The table below lists the bulk modulus, elastic constant C33 and mean nearest-neighbour distance of 9 crystals of space group R3m that contain silicon, all calculated with PET-OMat-S in UPET. We should keep in mind that such calculations do not show whether every one of these crystals can be made. Some are known only on paper.

```
crystal     bulk modulus (GPa)  C33 (GPa)  mean nearest-neighbour distance (Å)
V2CoIrSi8                140.4      292.2                               2.3904
TiNbSiC                  164.7      277.3                               2.2940
CoNiPdWSi8               148.7      250.9                               2.3706
HfNbSiC                  166.7      242.9                               2.3604
ZrNbSiC                  156.1      224.6                               2.3660
Si7Ge2Sn                  72.8      158.5                               2.4055
HfSi3Ge2C2               117.3      132.0                               2.1433
SiGePb2                   43.1       83.4                               2.7412
CaLi4MgSi2                31.1       32.4                               2.6459
```

If the crystals are compared in pairs, the one with the higher elastic constant C33 mostly has the higher bulk modulus too. The trend does not hold for V2CoIrSi8 and HfNbSiC. With 292.2 GPa, V2CoIrSi8 has the higher elastic constant C33 (against 242.9 GPa for HfNbSiC), but its bulk modulus is lower: 140.4 GPa against 166.7 GPa.